For 7 tungsten-doped crystals, the maximum gap near the Fermi level and distance to the site's neighbours were calculated with r2SCAN, using VASP 6.6.1, and are listed below.

\begin{tabular}{lrrrr}
\hline
crystal & crystal structure & defect & max. gap near the Fermi level (eV) & mean distance to neighbours (Å) \\
\hline
AgReO4 & I4\_1/a & W-doped, cell of 24 atoms & 2.062 & 1.80 \\
YNbO4 & P2/c & W-doped, cell of 24 atoms & 2.970 & 1.91 \\
BiVO4 & I4\_1/amd & W-doped, cell of 36 atoms & 2.706 & 1.78 \\
KNbO3 & R3m & W-doped, cell of 35 atoms & 1.953 & 1.94 \\
In2O3 & R-3c & W-doped, cell of 30 atoms & 1.234 & 1.99 \\
TaVO5 & Pnma & W-doped, cell of 28 atoms & 2.333 & 1.78 \\
ZrSiO4 & I4\_1/amd & W-doped, cell of 48 atoms & 2.805 & 2.18 \\
\hline
\end{tabular}

The maximum gap near the Fermi level ranges from 1.234 eV for W-doped In2O3 to 2.970 eV for W-doped YNbO4. Within this table, knowing the distance to the site's neighbours of a crystal does not indicate its maximum gap near the Fermi level.